The table lists the volume per atom and density of 13 crystals that contain tantalum, calculated with LDA in VASP 6.6.1. The mean atomic mass follows directly from the formula and is not a calculated value.

```json
[
  {"crystal": "TaOs3 (Cu3Au type)", "volume per atom (Å³)": 14.52, "density (g/cm³)": 21.5, "mean atomic mass (u)": 187.9},
  {"crystal": "Ta2Ru (antifluorite)", "volume per atom (Å³)": 18.57, "density (g/cm³)": 13.8, "mean atomic mass (u)": 154.3},
  {"crystal": "TaRu (CsCl type)", "volume per atom (Å³)": 15.24, "density (g/cm³)": 15.4, "mean atomic mass (u)": 141.0},
  {"crystal": "Ta2S (P4/mmm)", "volume per atom (Å³)": 18.45, "density (g/cm³)": 11.8, "mean atomic mass (u)": 131.3},
  {"crystal": "Ta2H (P-4m2)", "volume per atom (Å³)": 12.45, "density (g/cm³)": 16.1, "mean atomic mass (u)": 121.0},
  {"crystal": "TaP (I4_1md)", "volume per atom (Å³)": 15.22, "density (g/cm³)": 11.6, "mean atomic mass (u)": 106.0},
  {"crystal": "TaN (NiAs type)", "volume per atom (Å³)": 10.43, "density (g/cm³)": 15.5, "mean atomic mass (u)": 97.5},
  {"crystal": "TaN (P6/mmm)", "volume per atom (Å³)": 11.19, "density (g/cm³)": 14.5, "mean atomic mass (u)": 97.5},
  {"crystal": "Ta4N5 (I4/m)", "volume per atom (Å³)": 10.86, "density (g/cm³)": 13.5, "mean atomic mass (u)": 88.2},
  {"crystal": "TaAgO3 (R-3c)", "volume per atom (Å³)": 11.64, "density (g/cm³)": 9.6, "mean atomic mass (u)": 67.4},
  {"crystal": "TaVN2 (P4/mmm)", "volume per atom (Å³)": 9.45, "density (g/cm³)": 11.4, "mean atomic mass (u)": 65.0},
  {"crystal": "K2TaCl6 (Fm-3m)", "volume per atom (Å³)": 23.80, "density (g/cm³)": 3.7, "mean atomic mass (u)": 52.4},
  {"crystal": "TaVH4 (R-3m)", "volume per atom (Å³)": 6.74, "density (g/cm³)": 9.7, "mean atomic mass (u)": 39.3}
]
```

Where the mean atomic mass is higher, the density tends to be higher as well. Ta2S and TaN (NiAs type) go against it. Although the mean atomic mass of Ta2S (131.3 u) is higher than that of TaN (NiAs type) (97.5 u), its density (11.8 g/cm³) is lower than the 15.5 g/cm³ of TaN (NiAs type). Density is mean atomic mass over volume per atom. The atoms of Ta2S are heavier than those of TaN (NiAs type), but its volume per atom, 18.45 Å³ against 10.43 Å³, is larger by more, so Ta2S is the less dense. The tendency fails for Ta2Ru and Ta2H too. With 154.3 u against 121.0 u, the mean atomic mass of Ta2Ru is higher, yet its density, 13.8 g/cm³, is lower than the 16.1 g/cm³ found for Ta2H. The lower density of Ta2Ru comes from the room its atoms take up: volume per atom 18.57 Å³, compared with 12.45 Å³ for Ta2H. This outweighs their greater mass. The highest density belongs to TaOs3, at 21.5 g/cm³, and the lowest density to K2TaCl6, at 3.7 g/cm³.